Below are outward shift of the neighbours and maximum shift of a host atom of 12 gallium vacancies, calculated with PBEsol using GPAW 26.7.0.

```
crystal      crystal structure                                             defect  mean outward shift of neighbours (Å)  max. shift of a host atom (Å)
YGa3                Cu3Au type                       Ga vacancy, cell of 31 atoms                                 −0.03                          0.050
LuGa3               Cu3Au type                       Ga vacancy, cell of 31 atoms                                 −0.04                          0.068
AlGa5Sb2As4                 Cm         Ga vacancy (site 4 of 5), cell of 23 atoms                                 −0.18                          0.214
Al3Ga5As8                   Cm         Ga vacancy (site 4 of 5), cell of 31 atoms                                 −0.24                          0.312
Ga3AlAs4                  P3m1         Ga vacancy (site 3 of 3), cell of 31 atoms                                 −0.24                          0.316
GaTe                         –  Ga vacancy (site 3 of 3), sheet, cell of 35 atoms                                 −0.25                          0.834
Ga6SbAs5                  P3m1         Ga vacancy (site 2 of 6), cell of 35 atoms                                 −0.27                          0.342
Ga5BAs6                   Pmm2         Ga vacancy (site 1 of 3), cell of 23 atoms                                 −0.29                          0.537
AlGa2InSb4                 R3m         Ga vacancy (site 2 of 2), cell of 31 atoms                                 −0.30                          0.435
GaInAs2                     Pm         Ga vacancy (site 4 of 4), cell of 31 atoms                                 −0.31                          0.538
Ga2SbAs                  P-4m2                       Ga vacancy, cell of 31 atoms                                 −0.34                          0.489
Ga3Sb2As                 I-4m2        Ga vacancy (next to 4 Sb), cell of 29 atoms                                 −0.42                          0.427
```

At 0.834 Å, the maximum shift of a host atom of the Ga vacancy in GaTe is the largest here. The maximum shift of a host atom of the Ga vacancy in YGa3, 0.050 Å, is the smallest. A larger outward shift of the neighbours usually goes with a smaller maximum shift of a host atom. The Ga vacancy in GaTe and the Ga vacancy in Ga3Sb2As go against this: the Ga vacancy in GaTe has the larger outward shift of the neighbours (−0.25 Å vs −0.42 Å), yet its maximum shift of a host atom is larger (0.834 Å vs 0.427 Å).